The table lists the minimum direct gap and surface energy of 11 films with (11-20) faces, calculated with PBE in the unnamed plane-wave code.

| crystal | crystal structure | film | minimum direct gap (eV) | surface energy (J/m²) |
|---|---|---|---|---|
| In2PN(11-20) | P3m1 | 5.8 Å | 0.632 | 0.533 |
| ZrCdSeC(11-20) | P3m1 | 6.0 Å | 1.109 | 0.406 |
| GaIn4P5(11-20) | R3m | 4.2 Å | 1.927 | 0.458 |
| ZnCd3Te2Se2(11-20) | P3m1 | 6.7 Å | 1.728 | 0.152 |
| Zn3CdSe2S2(11-20) | P3m1 | 4.0 Å | 2.497 | 0.194 |
| Ga2AsN(11-20) | R3m | 3.6 Å | 2.164 | 0.120 |
| CdHg2Te2Se(11-20) | P3m1 | 4.6 Å | 1.453 | 0.098 |
| CdPbTe2(11-20) | R-3m | 4.5 Å | 1.453 | 0.104 |
| Mg4TeSe3(11-20) | R3m | 10.8 Å | 2.172 | 0.371 |
| AlGaO3(11-20) | R-3 | 9.9 Å | 2.234 | 1.556 |
| Al2Ga3P5(11-20) | R3m | 3.9 Å | 2.137 | 0.627 |

Of all entries, Zn3CdSe2S2(11-20) has the largest minimum direct gap (2.497 eV) and In2PN(11-20) the smallest minimum direct gap (0.632 eV). Sorting the rows by surface energy leaves the minimum direct gap without any recognisable pattern. For the 4 entries that contain gallium, the mean minimum direct gap comes to 2.115 eV. The other entries average 1.578 eV.